**Computed mean nearest-neighbour distance and band gap for a set of crystals that contain magnesium**

Using vdW-DF-C09 calculations run in SIESTA, the mean nearest-neighbour distance and band gap were determined for 12 crystals that contain magnesium. The results are shown below. The column for the mean atomic mass requires no calculation, as its values are determined by the chemical formula alone.

```
crystal     structure  mean nearest-neighbour distance (Å)  band gap (eV)  mean atomic mass (u)
Mg2SeS           P3m1                               2.5053          2.641                 39.91
MgPb2TeSe2      P-3m1                               2.9845          0.514                120.71
MgH2           rutile                               1.9363          3.638                  8.77
MgSn3O4          I4mm                               2.1074          1.371                 55.55
Mg5Te4S        I4/mmm                               2.7905          0.728                 66.40
Mg3As2          P-3m1                               2.6848          0.916                 44.55
Mg10GaBi           C2                               3.1006          0.000                 43.48
MgAu        CsCl type                               2.8353          0.000                110.64
MgZn2Te3        I-4m2                               2.6962          1.498                 89.64
LiMg2Ag       Heusler                               2.8635          0.000                 40.86
MgZn3Ge2O8       R-3m                               1.8931          1.490                 35.26
MgSnO2           Imma                               2.0772          1.575                 43.75
```

The mean nearest-neighbour distance and the band gap broadly move in opposite directions. Where the mean nearest-neighbour distance is larger, the band gap is usually smaller. The trend does not hold for every pair. For Mg2SeS the mean nearest-neighbour distance is 2.5053 Å, larger than the 1.8931 Å of MgZn3Ge2O8, but the band gap of Mg2SeS is 2.641 eV, which is larger than the 1.490 eV found for MgZn3Ge2O8. Likewise, MgPb2TeSe2 does not follow the tendency when set beside MgAu. Its mean nearest-neighbour distance of 2.9845 Å is larger than the 2.8353 Å of MgAu, while its band gap, at 0.514 eV, is larger than the 0.000 eV of MgAu.